# On the minimum direct gap, volume per atom and effective electron mass of crystals of space group P2_1/c

For 9 crystals of space group P2_1/c, the minimum direct gap, volume per atom and effective electron mass were calculated with rVV10 using the unnamed plane-wave code, and the results are given in the following table.

| crystal | minimum direct gap (eV) | volume per atom (Å³) | electron mass (mₑ) |
|---|---|---|---|
| ZnH10C10I4N2 | 1.09 | 15.80 | 4.356 |
| H2C5S2N2 | 1.50 | 12.73 | 3.434 |
| ZnH10C10Br4N2 | 1.66 | 13.62 | 3.930 |
| CaH6C2 | 3.14 | 9.21 | 0.810 |
| MgH6C2 | 3.39 | 8.54 | 0.472 |
| HgH6C2 | 3.96 | 10.60 | 0.885 |
| H3CBr | 4.12 | 13.32 | 1.395 |
| H3CCl | 5.10 | 12.10 | 2.081 |
| H3CF | 6.78 | 8.78 | 1.069 |

The volume per atom ranged from 8.54 Å³ for MgH6C2 to 15.80 Å³ for ZnH10C10I4N2. On the whole, where the volume per atom was larger, the effective electron mass was larger too. One exception was CaH6C2, whose volume per atom of 9.21 Å³ was larger than the 8.78 Å³ of H3CF, while its effective electron mass, 0.810 mₑ, was smaller than that of H3CF, 1.069 mₑ.